### Films that contain fluorine, calculated electron affinity and band gap

Calculated values (HSE06, the unnamed code) of the electron affinity and band gap are tabulated for 9 films that contain fluorine. Geometries: relaxed earlier with PBEsol.

```
crystal,crystal structure,film,electron affinity (eV),band gap (eV)
Sr10H2N5F3(001),–,"13 Å, H at the surface",1.08,1.9
CrF3(10-10),R-3c,7.1 Å,5.21,3.2
Ge3F(111),–,"10 Å, H-capped, F at the surface",6.73,0.9
Sr2Fe2Se2OF2(100),I4/mmm,4.0 Å,3.28,1.8
BaNiF6(11-20),–,"11 Å, F at the surface",6.85,3.7
PbClF(100),P4/nmm,8.1 Å,2.50,4.9
ZnSnF6(10-10),R-3,7.6 Å,5.77,4.3
Sr2NF(001),–,"13 Å, F at the surface",1.22,1.7
Sr10N5Cl2F3(001),–,"13 Å, Cl at the surface",1.44,2.2
```

No clear relation between the electron affinity and the band gap is seen in this table. Electron affinity: maximum for BaNiF6(11-20) (6.85 eV), minimum for Sr10H2N5F3(001) (1.08 eV). For Ge3F(111) and BaNiF6(11-20), the electron affinities nearly coincide at 6.73 eV and 6.85 eV, whereas the band gap is 0.9 eV for Ge3F(111) and 3.7 eV for BaNiF6(11-20).